## The work function and density of states near the Fermi level of films that contain gold from calculation

Table 1 lists the work function and density of states near the Fermi level of 7 films that contain gold. I calculated all values with PBE+D3 in GPAW. I took the crystal structures from earlier relaxations performed with PBEsol.

```json
[
  {"crystal": "TlAuP2(11-20)", "crystal structure": "R3m", "film": "8.1 Å", "work function (eV)": 5.162, "DOS within 0.2 eV of the Fermi level (states/eV per atom)": 0.542},
  {"crystal": "In2AgAuO4(11-20)", "crystal structure": "P-6m2", "film": "8.2 Å", "work function (eV)": 4.504, "DOS within 0.2 eV of the Fermi level (states/eV per atom)": 0.092},
  {"crystal": "MgCdAu2(110)", "crystal structure": "–", "film": "9 Å, Cd at the surface", "work function (eV)": 4.406, "DOS within 0.2 eV of the Fermi level (states/eV per atom)": 0.334},
  {"crystal": "MgAu(110)", "crystal structure": "CsCl type", "film": "13.8 Å", "work function (eV)": 4.116, "DOS within 0.2 eV of the Fermi level (states/eV per atom)": 0.287},
  {"crystal": "Al4CuAu(100)", "crystal structure": "I422", "film": "9.2 Å", "work function (eV)": 4.114, "DOS within 0.2 eV of the Fermi level (states/eV per atom)": 0.351},
  {"crystal": "LiInCuAu(110)", "crystal structure": "F-43m", "film": "8.8 Å", "work function (eV)": 3.730, "DOS within 0.2 eV of the Fermi level (states/eV per atom)": 0.384},
  {"crystal": "Li2AuSn(110)", "crystal structure": "F-43m", "film": "4.6 Å", "work function (eV)": 3.713, "DOS within 0.2 eV of the Fermi level (states/eV per atom)": 0.380}
]
```

At 0.542 states/eV per atom, the density of states near the Fermi level of TlAuP2(11-20) is the highest in the table. The lowest density of states near the Fermi level, 0.092 states/eV per atom, belongs to In2AgAuO4(11-20). Knowing the density of states near the Fermi level of a crystal here gives no clear indication of its work function.